Here are 8 crystals of space group P4/mmm with their Fermi velocity, mean nearest-neighbour distance and density, calculated with PBE+D3(BJ) using VASP.

| crystal | mean Fermi velocity (×10⁵ m/s) | mean nearest-neighbour distance (Å) | density (g/cm³) |
|---|---|---|---|
| LiCuF2 | 2.03 | 2.11 | 4.276 |
| NaCuF2 | 1.83 | 2.25 | 4.340 |
| KCuF2 | 1.58 | 2.46 | 3.822 |
| Ga2Cu | 10.68 | 2.51 | 7.399 |
| AlTlAs2 | 8.47 | 2.79 | 7.360 |
| LiIn | 11.99 | 2.88 | 5.501 |
| InAg | 12.07 | 3.03 | 9.199 |
| CuScO2 | 5.26 | 2.04 | 5.601 |

The highest Fermi velocity belongs to InAg (12.07 ×10⁵ m/s), while KCuF2 has the lowest (1.58 ×10⁵ m/s). Broadly speaking, a crystal with a higher Fermi velocity also has a higher density, but the pattern is not strict. Compare LiIn with AlTlAs2. The Fermi velocity of LiIn is higher (11.99 ×10⁵ m/s against 8.47 ×10⁵ m/s), and still its density of 5.501 g/cm³ is lower than that of AlTlAs2, which is 7.360 g/cm³. Each step down the group in LiCuF2 2.03 ×10⁵ m/s, NaCuF2 1.83 ×10⁵ m/s, KCuF2 1.58 ×10⁵ m/s gives a lower value of the Fermi velocity. The 3 crystals that contain fluorine have a mean Fermi velocity of 1.81 ×10⁵ m/s, and the others one of 9.69 ×10⁵ m/s. Although LiIn and InAg are nearly matched in Fermi velocity (11.99 ×10⁵ m/s and 12.07 ×10⁵ m/s), their density is quite different, 5.501 g/cm³ for LiIn and 9.199 g/cm³ for InAg.